# Calculated distance to the site's neighbours and change in volume per atom for a set of point defects in crystals that contain nitrogen

For 10 point defects in crystals that contain nitrogen, the distance to the site's neighbours and change in volume per atom given below were computed with VASP at the PBE level.

\begin{tabular}{lrrrr}
\hline
crystal & crystal structure & defect & mean distance to neighbours (Å) & change in volume (\%) \\
\hline
TiNb2MoN4 & P-6m2 & Bi-doped, cell of 32 atoms & 2.39 & 3.94 \\
ZrHfCN & R3m & O-doped, cell of 28 atoms & 2.38 & -0.41 \\
Ga2InN3 & P-3m1 & Cd-doped, cell of 24 atoms & 2.37 & 0.40 \\
ScN & rock salt & 6.25\% O & 2.29 & -0.32 \\
HfN & NiAs type & 25\% Zr, −3\% biaxial strain in the (0001) plane & 2.27 & 0.45 \\
Hf4N3 & R3m & 25\% Zr & 2.26 & 1.05 \\
TiNbN2 & Pmm2 & 25\% C & 2.22 & 1.96 \\
GaIn3N4 & P-43m & 6.25\% C & 2.14 & 0.54 \\
Ga2AsN & P3m1 & O-doped, cell of 32 atoms & 2.08 & -5.26 \\
GaInN2 & P3m1 & Ge-doped, cell of 36 atoms & 1.95 & 0.46 \\
\hline
\end{tabular}

Of all entries, Bi-doped TiNb2MoN4 shows the largest distance to the site's neighbours, 2.39 Å, whereas the distance to the site's neighbours of Ge-doped GaInN2, 1.95 Å, is the smallest. A comparison of the change in volume per atom with the distance to the site's neighbours yields no discernible pattern across this set. The 4 crystals that contain gallium have a mean distance to the site's neighbours of 2.14 Å, compared with 2.30 Å for the remaining entries.